This table contains calculated minimum direct gaps for 15 crystals of three elements. Method: r2SCAN0. Program: VASP. The calculations used structures previously relaxed with r2SCAN. Unlike the other quantities, the mean atomic mass requires no calculation beyond the formula.

```json
[
  {"crystal": "Rb2ZrCl6 (Fm-3m)", "mean atomic mass (u)": 53, "minimum direct gap (eV)": 5.968},
  {"crystal": "VAlO4 (Cmcm)", "mean atomic mass (u)": 24, "minimum direct gap (eV)": 5.729},
  {"crystal": "TlPbCl3 (Pnma)", "mean atomic mass (u)": 104, "minimum direct gap (eV)": 4.913},
  {"crystal": "NiSnO3 (R-3)", "mean atomic mass (u)": 45, "minimum direct gap (eV)": 4.691},
  {"crystal": "TlPbBr3 (Pnma)", "mean atomic mass (u)": 130, "minimum direct gap (eV)": 4.473},
  {"crystal": "Rb2TeBr6 (Fm-3m)", "mean atomic mass (u)": 86, "minimum direct gap (eV)": 3.739},
  {"crystal": "MnSnO3 (R-3)", "mean atomic mass (u)": 44, "minimum direct gap (eV)": 3.662},
  {"crystal": "Rb2PbCl6 (Fm-3m)", "mean atomic mass (u)": 66, "minimum direct gap (eV)": 3.210},
  {"crystal": "Al4AsP3 (Amm2)", "mean atomic mass (u)": 34, "minimum direct gap (eV)": 3.024},
  {"crystal": "PtSnS4 (Imma)", "mean atomic mass (u)": 74, "minimum direct gap (eV)": 2.847},
  {"crystal": "GaIn4P5 (I-4)", "mean atomic mass (u)": 68, "minimum direct gap (eV)": 2.502},
  {"crystal": "LaNbSe4 (I4_1/a)", "mean atomic mass (u)": 91, "minimum direct gap (eV)": 2.402},
  {"crystal": "GaIn4N5 (I-4)", "mean atomic mass (u)": 60, "minimum direct gap (eV)": 1.775},
  {"crystal": "Si4Ge5Sn (Imm2)", "mean atomic mass (u)": 59, "minimum direct gap (eV)": 1.619},
  {"crystal": "Ga5InSb6 (P3m1)", "mean atomic mass (u)": 99, "minimum direct gap (eV)": 1.323}
]
```

Of all entries, Rb2ZrCl6 has the largest minimum direct gap, 5.968 eV, and Ga5InSb6 the smallest minimum direct gap, 1.323 eV. A relation between mean atomic mass and minimum direct gap cannot be made out from these values. The 3 crystals that contain indium have a mean minimum direct gap of 1.867 eV, the remaining ones a mean of 3.856 eV.